# Computed elastic constant C11 and formation energy in crystals of space group P3m1 that contain arsenic

In this table you will find 12 crystals of space group P3m1 that contain arsenic. I computed their elastic constant C11 and formation energy with PET-OMAD-S, running UPET 0.3.1. I should add that calculations of this kind cannot show whether every crystal here can be made. Some exist only on paper.

| crystal | C11 (GPa) | formation energy (eV/atom) |
|---|---|---|
| Ga4SbAs3 | 103.8 | -0.239 |
| Al3Ga3Sb5As | 92.8 | -0.138 |
| Al2GaSb2As | 98.6 | -0.187 |
| Ga3InAsP3 | 121.6 | -0.303 |
| CaSn2BiAs | 50.3 | -0.261 |
| In3Sb2As | 72.6 | -0.097 |
| HgGeAsN | 116.2 | 0.345 |
| Al3In3As5P | 105.5 | -0.301 |
| PdPtSbAs | 148.8 | -0.334 |
| Ga2SbAs | 92.2 | -0.186 |
| Al3BAs2P2 | 140.2 | -0.273 |
| Al6AsP5 | 144.2 | -0.542 |

On the whole, crystals with a higher formation energy have a lower elastic constant C11, though the rule is not strict. Compare HgGeAsN and CaSn2BiAs. The formation energy is 0.345 eV/atom for HgGeAsN and -0.261 eV/atom for CaSn2BiAs, the elastic constant C11 116.2 GPa and 50.3 GPa. Here the crystal with the higher formation energy has the higher elastic constant C11, contrary to the trend. Splitting the table into the 4 crystals that contain phosphorus and the rest, I find mean values of formation energy of -0.355 eV/atom and -0.137 eV/atom.